# Density of states near the Fermi level and Fermi velocity of crystals that contain nitrogen

We ran rev-vdW-DF2 calculations in CP2K on 11 crystals that contain nitrogen, and the table shows the resulting density of states near the Fermi level and Fermi velocity. Before these calculations, all structures were relaxed with PBEsol. The mean atomic mass is not a result of the calculations but follows directly from the chemical formula.

| crystal | structure | DOS within 0.2 eV of the Fermi level (states/eV per atom) | mean atomic mass (u) | mean Fermi velocity (×10⁵ m/s) |
|---|---|---|---|---|
| VWN2 | Imm2 | 0.506 | 66 | 3.98 |
| TaVN | P3m1 | 0.462 | 82 | 4.72 |
| Re3N | P-6m2 | 0.448 | 143 | 5.96 |
| HfTiN2 | P4/mmm | 0.400 | 64 | 7.49 |
| TaNbN | P3m1 | 0.376 | 96 | 6.50 |
| HfGeN2 | P4/mmm | 0.357 | 70 | 7.19 |
| Ti2CN | R-3m | 0.324 | 30 | 6.10 |
| HfNbCN | R3m | 0.323 | 74 | 6.77 |
| ZrHfN2 | P4/mmm | 0.297 | 74 | 10.55 |
| HfTaCN | R3m | 0.288 | 96 | 7.88 |
| ZrHfCN | R3m | 0.235 | 74 | 8.59 |

Looking at the density of states near the Fermi level, the values span from 0.235 states/eV per atom for ZrHfCN to 0.506 states/eV per atom for VWN2. On the whole, the density of states near the Fermi level runs against the Fermi velocity: where the Fermi velocity is higher, the density of states near the Fermi level tends to be lower. One exception to this is HfTiN2, which has a higher Fermi velocity than Ti2CN (7.49 ×10⁵ m/s against 6.10 ×10⁵ m/s), yet its density of states near the Fermi level of 0.400 states/eV per atom is higher than the 0.324 states/eV per atom of Ti2CN. Averaged over the 4 crystals that contain carbon, the density of states near the Fermi level is 0.292 states/eV per atom, compared with 0.407 states/eV per atom for the rest.